# Work function, density of states near the Fermi level and surface energy for films that contain tungsten

For 13 films that contain tungsten we calculated the work function, density of states near the Fermi level and surface energy with r2SCAN in GPAW 26.7.0. The values are set out in the following table.

| crystal | crystal structure | film | work function (eV) | DOS within 0.2 eV of the Fermi level (states/eV per atom) | surface energy (J/m²) |
|---|---|---|---|---|---|
| WMoC2(11-20) | P-6m2 | 5.8 Å | 4.494 | 0.541 | 3.7 |
| W3Mo2(001) | C2/m | 10.0 Å | 3.801 | 0.626 | 3.5 |
| NbW3(010) | Cmmm | 6.8 Å | 4.789 | 0.946 | 3.3 |
| WMo(001) | Imma | 4.4 Å | 4.523 | 0.811 | 3.1 |
| NbW(010) | Cmmm | 9.1 Å | 4.673 | 0.796 | 2.8 |
| Nb2W(001) | I4/mmm | 14.6 Å | 3.893 | 0.971 | 2.6 |
| RhW(100) | Pmma | 8.8 Å | 4.830 | 0.800 | 2.5 |
| CuPt2W(110) | P4/mmm | 7.8 Å | 4.980 | 0.620 | 2.5 |
| TaWMoSi6(100) | Fmm2 | 6.8 Å | 4.174 | 0.731 | 2.3 |
| WGe2(100) | I4/mmm | 8.3 Å | 4.855 | 0.492 | 2.1 |
| VWSi2Ge2(110) | P4/mmm | 9.1 Å | 4.223 | 0.755 | 2.1 |
| ZrWSi2(010) | Pmc2_1 | 14.9 Å | 3.434 | 0.534 | 1.9 |
| Cs2WCl6(110) | Fm-3m | 7.2 Å | 4.219 | 1.595 | 0.1 |

In this table there is no clear relationship between work function and density of states near the Fermi level. A similar work function does not guarantee a similar density of states near the Fermi level. TaWMoSi6(100) (4.174 eV) and Cs2WCl6(110) (4.219 eV) have densities of states near the Fermi level of 0.731 states/eV per atom and 1.595 states/eV per atom respectively. At the top of the range for density of states near the Fermi level is Cs2WCl6(110), with 1.595 states/eV per atom. At the bottom is WGe2(100), with 0.492 states/eV per atom.